Calculations with MACE-MPA-0+D3(BJ), performed in MACE 0.3.16, yield the change in volume per atom and substitution energy of the 12 point defects in crystals that contain tin listed below.

```
crystal,crystal structure,defect,change in volume (%),substitution energy (eV)
HfSnS4,P3m1,"Se-doped, cell of 24 atoms",0.7,0.3
HfSi2SnO8,Cmm2,"N-doped, cell of 24 atoms",0.7,4.8
Si5SnC6,P3m1,"B-doped, cell of 48 atoms",0.6,1.6
Cu2ZnSnSe4,I-42m,"Pd-doped, cell of 32 atoms",0.5,0.5
Sn4SeS7,Pm,"As-doped, cell of 24 atoms",0.1,1.7
ZrSnSe2S2,P3m1,"Bi-doped, cell of 24 atoms",0.0,0.9
GeSnN2,Ima2,"Al-doped, cell of 32 atoms",-0.5,-1.3
SnS2,R-3m,"Sc-doped, cell of 36 atoms",-0.7,-2.6
FeAg2SnS4,Fmm2,"Ge-doped, cell of 32 atoms",-1.6,0.3
SnSeS,P3m1,"P-doped, cell of 27 atoms",-1.7,1.7
Si3Sn2C5,R3m,"B-doped, cell of 30 atoms",-1.9,1.9
Sn2SeS3,P3m1,"V-doped, cell of 24 atoms",-2.3,-0.5
```

A relation between the substitution energy and the change in volume per atom is not apparent from these data. All defects considered are neutral. Their energies are given for exchange of atoms with the pure elements.